### Table of density of states near the Fermi level and volume per atom for crystals of space group P-3m1

Table lists 11 crystals of space group P-3m1 with density of states near the Fermi level and volume per atom, calculated with PBE in GPAW 26.7.0.

| crystal | DOS within 0.2 eV of the Fermi level (states/eV per atom) | volume per atom (Å³) |
|---|---|---|
| Ga3Pt2 | 0.23 | 17.0 |
| Cd3Te2S | 0.29 | 25.8 |
| ZnIr2Si2 | 0.32 | 15.2 |
| Zr2NbCN2 | 0.33 | 11.9 |
| TiNb2C3 | 0.34 | 10.9 |
| Ti4Al2CN | 0.46 | 13.6 |
| Mn3CdTe4 | 0.59 | 24.5 |
| Cs2BaHfS4 | 0.83 | 31.1 |
| CrW2 | 0.91 | 15.1 |
| FeCo2 | 0.97 | 11.3 |
| Hf2Ta | 1.35 | 21.1 |

The highest density of states near the Fermi level belongs to Hf2Ta (1.35 states/eV per atom) and the lowest to Ga3Pt2 (0.23 states/eV per atom). Density of states near the Fermi level versus volume per atom: no discernible pattern. Pair ZnIr2Si2/CrW2. Volume per atom: 15.2 Å³/15.1 Å³, nearly equal. Density of states near the Fermi level: 0.32 states/eV per atom/0.91 states/eV per atom, clearly apart. As is usual for PBE, volumes are slightly overestimated and densities correspondingly slightly underestimated.